## Density and Young's modulus of crystals of three elements

The density and Young's modulus shown here were calculated for 10 crystals of three elements with SIESTA at the WC level.

| crystal | structure | density (g/cm³) | Young's modulus (GPa) |
|---|---|---|---|
| CaMg2Sb2 | P-3m1 | 3.92 | 68.48 |
| MgZnO2 | Pmc2_1 | 4.22 | 107.08 |
| CaFeO2 | P4/mmm | 4.63 | 202.39 |
| Mg3HgF8 | C2/m | 4.73 | 85.56 |
| Zn2TeSe | P3m1 | 5.57 | 61.72 |
| ZnSiTe3 | R3c | 6.11 | 40.15 |
| BaTiO3 | cubic perovskite | 6.14 | 284.21 |
| ZnCdO2 | Cm | 6.37 | 52.16 |
| ScInN2 | P4/mmm | 6.43 | 297.22 |
| VFeSb | half-Heusler | 7.97 | 135.80 |

No crystal in the table exceeds the Young's modulus of ScInN2, 297.22 GPa, and none falls below that of ZnSiTe3, 40.15 GPa. The table shows no clear relation between Young's modulus and density. Averaged over the 4 crystals that contain zinc, the Young's modulus is 65.28 GPa. For the remaining crystals it is 178.94 GPa.